### Distance to the site's neighbours and change in volume per atom of point defects in crystals that contain cadmium

For 6 point defects in crystals that contain cadmium I computed distance to the site's neighbours and change in volume per atom at the PBEsol level in Quantum ESPRESSO. The table gives the values.

```
crystal,crystal structure,defect,mean distance to neighbours (Å),change in volume (%)
CdHgTeSe,Pmm2,12.5% Br,2.9845,0.754
Cd3Se2S,P-3m1,"P-doped, cell of 24 atoms",2.6920,-0.104
ZnCd2Te2Se,Imm2,"V-doped, cell of 30 atoms",2.5883,0.281
Al2CdS4,spinel,25% Mg,2.5394,2.251
CdO,rock salt,25% In,2.3644,2.226
Zn2CdO3,Cm,8.33% Mn,1.9493,0.270
```

Comparing the change in volume per atom with the distance to the site's neighbours, I find no consistent pattern. Of all the crystals, CdHgTeSe with 12.5% Br has the largest distance to the site's neighbours, at 2.9845 Å, and Zn2CdO3 with 8.33% Mn has the smallest, at 1.9493 Å.